## Table of volume per atom and density for crystals of three elements

I ran PBE+D3(BJ) calculations in VASP for 12 crystals of three elements. The table gives their volume per atom and density. The mean atomic mass is simply taken from the composition.

```
crystal,structure,volume per atom (Å³),mean atomic mass (u),density (g/cm³)
BiSb3Te6,R3m,31.989,134.0,6.955
B3PN2,Amm2,11.046,15.2,2.291
CuAsCl4,C2/m,22.878,46.7,3.390
Bi4Te3Se3,C2/m,30.957,145.6,7.808
WAsBr,P6_3mc,19.774,112.9,9.480
WAsI,P-6m2,20.654,128.6,10.336
AlGaS3,R3c,17.498,38.6,3.661
Bi6Te5Se,P3m1,32.860,164.2,8.300
HfPtS4,C2/m,20.067,83.6,6.921
NbW2S6,Cm,17.581,72.5,6.852
Sc8TeSe3,P3m1,22.510,60.3,4.452
SrPbO3,P6_3mc,18.610,68.6,6.118
```

The volume per atom of Bi6Te5Se is the largest here, 32.860 Å³. The volume per atom of B3PN2 is the smallest, 11.046 Å³. Crystals with a larger volume per atom mostly have a higher mean atomic mass as well. It is a tendency, not a strict rule.

Compare CuAsCl4 with WAsBr. CuAsCl4 has the larger volume per atom of the two, 22.878 Å³ against 19.774 Å³. Its mean atomic mass is still lower, 46.7 u against 112.9 u. The mean volume per atom is 31.935 Å³ for the 3 crystals that contain bismuth. It is 18.958 Å³ for all others.